**Density, elastic constant C44 and elastic constant C11 for a set of elemental crystals**

The table below lists the density, elastic constant C44 and elastic constant C11 of 6 elemental crystals, which we calculate with PBE+D4 in CP2K 2026.2.

```
crystal	structure	density (g/cm³)	C44 (GPa)	C11 (GPa)
Na	bcc	1.018	6.37	8.76
Sr	bcc	2.607	10.28	11.98
Ba	bcc	3.628	9.99	8.00
Se	P3_121	5.396	40.57	40.41
Te	P3_221	6.479	50.50	55.85
Te	P3_121	6.482	49.11	58.71
```

Where the elastic constant C44 is higher, the density is mostly higher too. The tendency does not hold for Sr and Ba. With 10.28 GPa against 9.99 GPa, Sr has the higher elastic constant C44, yet its density is lower: 2.607 g/cm³ against 3.628 g/cm³. The density is highest for Te (P3_121), at 6.482 g/cm³, and lowest for Na, at 1.018 g/cm³.